The workflow computed transverse speed of sound, Fermi velocity and elastic constant C12 for 14 crystals of space group P4/mmm. It used PBEsol as the method and GPAW as the program. The results are collected in the following table. The mean atomic mass is not a calculated result. It follows directly from the chemical formula.

<table>
<tr><th>crystal</th><th>mean atomic mass (u)</th><th>transverse speed of sound (km/s)</th><th>mean Fermi velocity (×10⁵ m/s)</th><th>C12 (GPa)</th></tr>
<tr><td>NaCaO2</td><td>23.8</td><td>3.42</td><td>1.0</td><td>75.62</td></tr>
<tr><td>SrCrO2</td><td>42.9</td><td>3.54</td><td>2.2</td><td>138.55</td></tr>
<tr><td>LiFePt2</td><td>113.2</td><td>2.09</td><td>3.6</td><td>135.62</td></tr>
<tr><td>MnZn2</td><td>61.9</td><td>2.51</td><td>3.7</td><td>9.78</td></tr>
<tr><td>TaNbRu2</td><td>119.0</td><td>2.62</td><td>4.0</td><td>152.58</td></tr>
<tr><td>TiRu2Mo</td><td>86.5</td><td>3.32</td><td>4.4</td><td>147.65</td></tr>
<tr><td>MnCd2</td><td>93.3</td><td>1.99</td><td>5.1</td><td>13.75</td></tr>
<tr><td>HfTiC2</td><td>62.6</td><td>4.48</td><td>5.3</td><td>159.61</td></tr>
<tr><td>ScAlSb2</td><td>78.9</td><td>2.13</td><td>5.6</td><td>73.27</td></tr>
<tr><td>InCuPt2</td><td>142.1</td><td>2.12</td><td>6.1</td><td>159.03</td></tr>
<tr><td>TaNbC2</td><td>74.5</td><td>4.32</td><td>8.7</td><td>250.25</td></tr>
<tr><td>CdPtS2</td><td>92.9</td><td>2.11</td><td>8.8</td><td>135.04</td></tr>
<tr><td>CsBi</td><td>170.9</td><td>1.64</td><td>8.8</td><td>0.07</td></tr>
<tr><td>LiSb</td><td>64.4</td><td>1.75</td><td>13.3</td><td>5.92</td></tr>
</table>

Crystals with a higher elastic constant C12 mostly have a higher transverse speed of sound as well. Compare InCuPt2 with NaCaO2. The elastic constant C12 is 159.03 GPa for InCuPt2 and 75.62 GPa for NaCaO2, so it is higher for InCuPt2. The transverse speed of sound is 2.12 km/s for InCuPt2 and 3.42 km/s for NaCaO2, which is lower for InCuPt2.